## Films that contain platinum: maximum atomic spin moment, work function and density of states near the Fermi level

Below are 9 films that contain platinum with their maximum atomic spin moment, work function and density of states near the Fermi level. We computed them with PBE, using SIESTA 5.4.2. All crystal structures had been relaxed with PBEsol before these calculations.

| crystal | crystal structure | film | max. spin moment of an atom (μB) | work function (eV) | DOS within 0.2 eV of the Fermi level (states/eV per atom) |
|---|---|---|---|---|---|
| MnPt6Mo(111) | – | 9 Å, Mo at the surface | 3.877 | 5.30 | 0.76 |
| Fe2NiPt(110) | Pmmm | 6.3 Å | 2.926 | 4.88 | 0.81 |
| Fe3Pt(111) | Cu3Au type | 6.4 Å | 2.923 | 4.76 | 1.22 |
| FeCo2Pt(110) | Pmmm | 6.3 Å | 2.917 | 4.83 | 1.09 |
| CoPt(110) | P4/mmm | 3.8 Å | 2.037 | 4.99 | 1.52 |
| NiPt(11-20) | R-3m | 9.4 Å | 0.930 | 4.65 | 1.53 |
| Ni2Pt(10-11) | P-3m1 | 6.4 Å | 0.846 | 4.71 | 1.59 |
| Ni3PdPt(100) | – | 7 Å, Pt at the surface | 0.827 | 5.11 | 1.69 |
| Ni6PdPt(110) | – | 8 Å, Pt at the surface | 0.769 | 5.16 | 1.70 |

The maximum atomic spin moment and the density of states near the Fermi level mostly run against each other: a larger maximum atomic spin moment usually means a lower density of states near the Fermi level. Fe3Pt(111) is an exception. Its maximum atomic spin moment is larger than that of FeCo2Pt(110) (2.923 μB against 2.917 μB), but its density of states near the Fermi level is higher (1.22 states/eV per atom against 1.09 states/eV per atom).